### Crystals that contain phosphorus, with formation energy, bulk modulus and density

We calculated the formation energy, bulk modulus and density of 8 crystals that contain phosphorus with PET-MAD-S 1.6, using UPET. The table collects the results. Mean atomic mass is given for reference. It is determined by the formula, not computed.

```
crystal       structure  formation energy (eV/atom)  bulk modulus (GPa)  density (g/cm³)  mean atomic mass (u)
NaLaZn4P4          P2/m                      -0.750                  66            4.629                 54.73
Al2AsP            F-43m                      -0.668                  73            3.058                 39.96
Al6GaInAs2P6         Cm                      -0.623                  74            3.266                 42.63
Al3InSbP3          Pmm2                      -0.475                  67            3.574                 51.31
AlP           NiAs type                      -0.436                 100            3.002                 28.98
Al2Ga3In2BP8         Pm                      -0.413                  81            3.831                 46.96
Cu4SiSn3P8           C2                      -0.055                  79            4.563                 55.39
InBAsP             Pmm2                       0.023                  90            5.080                 57.88
```

The bulk modulus ranges from 66 GPa for NaLaZn4P4 up to 100 GPa for AlP. Crystals with a higher formation energy mostly have a higher bulk modulus too. AlP and Cu4SiSn3P8 are one counterexample. The formation energy of Cu4SiSn3P8 (-0.055 eV/atom) is higher than that of AlP (-0.436 eV/atom), but the bulk modulus of Cu4SiSn3P8 (79 GPa) is lower than that of AlP (100 GPa).